Collected here are the gap between filled and empty levels and defect formation energy of 8 point defects in crystals that contain tin. None of the values is taken from experiment, since each was obtained in an rVV10 calculation with VASP.

| crystal | crystal structure | defect | gap between filled and empty levels (eV) | defect formation energy (eV) |
|---|---|---|---|---|
| SnO | Pmn2_1 | O interstitial, +2.4% biaxial strain in the (010) plane, cell of 33 atoms | 1.228 | 1.7 |
| Ge3SnSe3S | Pm | Se vacancy (next to 1 Ge and 2 Sn), cell of 31 atoms | 0.686 | 1.8 |
| Sn2O3 | C2/m | O vacancy (site 1 of 3), cell of 29 atoms | 0.666 | 3.6 |
| HfSnSeS3 | P3m1 | Se-on-Sn antisite, cell of 24 atoms | 0.542 | 2.0 |
| SnBiSbTe4 | R-3m | Te-on-Sn antisite, cell of 42 atoms | 0.000 | 1.4 |
| GeSnSb4Te8 | R-3m | Te-on-Sb antisite (site 2 of 2), cell of 42 atoms | 0.000 | 0.9 |
| Ge3SnTeSe3 | Pm | Sn vacancy, cell of 31 atoms | 0.000 | 1.5 |
| Ge2SnPbSe4 | Pm | Ge vacancy (site 1 of 2), cell of 31 atoms | 0.000 | 1.5 |

- The mean gap between filled and empty levels amounts to 0.000 eV among the 3 crystals that contain tellurium and to 0.624 eV among the remaining ones.
- On the whole, the gap between filled and empty levels is larger where the defect formation energy is higher, even if not every pair of crystals follows this pattern.
- An exception to the trend appears when the O vacancy in Sn2O3 is compared with the O interstitial in SnO. The defect formation energy of the O vacancy in Sn2O3, 3.6 eV, is higher than that of the O interstitial in SnO, 1.7 eV, and still its gap between filled and empty levels is smaller, 0.666 eV against 1.228 eV.

The defect energies are for neutral defects, with atoms exchanged against the pure elements.